Table of maximum shift of a host atom and outward shift of the neighbours for nitrogen vacancies

We calculated maximum shift of a host atom and outward shift of the neighbours for 9 nitrogen vacancies. The method was PBEsol. The program was VASP. The results are listed below.

| crystal | crystal structure | defect | max. shift of a host atom (Å) | mean outward shift of neighbours (Å) |
|---|---|---|---|---|
| YSc4N5 | R-3m | N vacancy (site 3 of 3), cell of 29 atoms | 0.11 | 0.112 |
| ZrHfCN | P4/mmm | N vacancy, cell of 31 atoms | 0.11 | 0.085 |
| ScN | rock salt | N vacancy, cell of 31 atoms | 0.07 | 0.073 |
| Si5SnN8 | R-3m | N vacancy (next to 4 Si), cell of 27 atoms | 0.08 | 0.058 |
| Sc2GaN3 | P-3m1 | N vacancy (next to 3 Ga and 3 Sc), −0.5% biaxial strain in the (0001) plane, cell of 23 atoms | 0.05 | 0.043 |
| HfN | NiAs type | N vacancy, cell of 35 atoms | 0.07 | 0.026 |
| ZrNbN2 | Pmma | N vacancy (next to 2 Nb and 4 Zr), cell of 31 atoms | 0.06 | 0.026 |
| Al2GaB3N6 | Cm | N vacancy (next to 2 Al and 2 B), cell of 35 atoms | 0.29 | 0.018 |
| Ge3N4 | P6_3/m | N vacancy (site 2 of 2), cell of 27 atoms | 0.11 | −0.089 |

The outward shift of the neighbours ranges from −0.089 Å for the N vacancy in Ge3N4 to 0.112 Å for the N vacancy in YSc4N5. In this table, maximum shift of a host atom and outward shift of the neighbours show no clear relation. The mean outward shift of the neighbours is 0.076 Å for the 3 crystals that contain scandium. For the remaining crystals it is 0.021 Å.